Here we look at 8 point defects in crystals that contain oxygen. For each one the table gives maximum gap near the Fermi level and maximum atomic spin moment, calculated with r2SCAN using the unnamed plane-wave code.

| crystal | crystal structure | defect | max. gap near the Fermi level (eV) | max. spin moment of an atom (μB) |
|---|---|---|---|---|
| HfO2 | P2_1/c | 25% Cd | 3.7 | 0.52 |
| ZrTiPb2O6 | P4mm | Sb-doped, cell of 40 atoms | 2.4 | 0.26 |
| Ba2TaBiO6 | R-3 | Ta-on-Ba antisite, cell of 40 atoms | 2.1 | 0.08 |
| In2O3 | R-3c | Mo-doped, cell of 40 atoms | 2.0 | 1.66 |
| LiLa2FeO6 | R-3 | 16.7% S | 0.9 | 2.51 |
| CsAuO | I4/mmm | 8.33% F | 0.8 | 0.16 |
| LiBiO3 | R-3 | Bi vacancy, cell of 39 atoms | 0.6 | 0.75 |
| GaAgO2 | Pna2_1 | P-doped, cell of 32 atoms | 0.3 | 0.24 |

The maximum gap near the Fermi level is largest for HfO2 with 25% Cd (3.7 eV) and smallest for P-doped GaAgO2 (0.3 eV). Knowing the maximum gap near the Fermi level of a crystal here tells us little about its maximum atomic spin moment. The two are not clearly related.